Calculated density and volume per atom for crystals that contain arsenic

This table covers 14 crystals that contain arsenic. Its columns give the density and volume per atom. The numbers come from PET-OMat-S calculations run in UPET.

```
crystal       structure  density (g/cm³)  volume per atom (Å³)
Al2GaAsN2          Imm2            4.454                 14.08
RuAsP            Pmn2_1            7.201                 15.91
WMoAs2P2             Cm            8.518                 15.97
Ga3Sb3As2N4          Cm            5.801                 18.61
Al5GaAs6           C2/m            4.776                 18.95
Al2Ga2AsP3         Pmm2            3.483                 21.53
AlInBAs3           Imm2            4.781                 21.84
GaAs           wurtzite            5.043                 23.81
La2AsN           P4/mmm            6.172                 24.67
Ga2InAs3         P6_3mc            5.145                 25.77
Al2In3As4P           Cm            4.599                 26.32
YAlAsP             Pmm2            3.400                 27.08
GaIn3As4           Amm2            5.256                 28.19
Al2In5Sb2As5        R3m            4.975                 29.71
```

The density and the volume per atom do not follow each other in any clear way. Knowing one does not tell you the other in this table. Here is the rule for density. Divide the mean atomic mass by the volume per atom. With the mass in u and the volume in Å³, multiplying by 1.6605 gives g/cm³.